### Crystals with the fluorite structure: formation energy, volume per atom and density

Each row of the table is one of 14 crystals with the fluorite structure. The columns give the formation energy, volume per atom and density. These are results of PET-OMat-S calculations in UPET.

| crystal | formation energy (eV/atom) | volume per atom (Å³) | density (g/cm³) |
|---|---|---|---|
| PtSn2 | -0.4541 | 23.39 | 10.2 |
| NiCu2 | 0.4437 | 13.58 | 7.6 |
| CoGe2 | -0.1378 | 15.06 | 7.5 |
| CoCu2 | 0.6651 | 13.84 | 7.4 |
| AlMo2 | 0.8424 | 17.65 | 6.9 |
| ThSi2 | 0.2473 | 26.20 | 6.1 |
| CdH2 | 0.5039 | 10.99 | 5.8 |
| CoSi2 | -0.4439 | 12.81 | 5.0 |
| NiSi2 | -0.3498 | 13.34 | 4.8 |
| VH2 | -0.2320 | 6.23 | 4.7 |
| ZrSi2 | 0.2135 | 20.61 | 4.0 |
| BaH2 | -0.4888 | 21.33 | 3.6 |
| MnAl2 | 0.0645 | 17.23 | 3.5 |
| SrH2 | -0.5471 | 16.89 | 2.9 |

No crystal in the table has a volume per atom above that of ThSi2, which is 26.20 Å³. No crystal has one below that of VH2, which is 6.23 Å³. There is no clear link between the volume per atom and the formation energy in this set. The volume per atom of NiCu2 is 13.58 Å³, close to the 13.34 Å³ of NiSi2. Yet the formation energy of NiCu2 is 0.4437 eV/atom, while that of NiSi2 is -0.3498 eV/atom.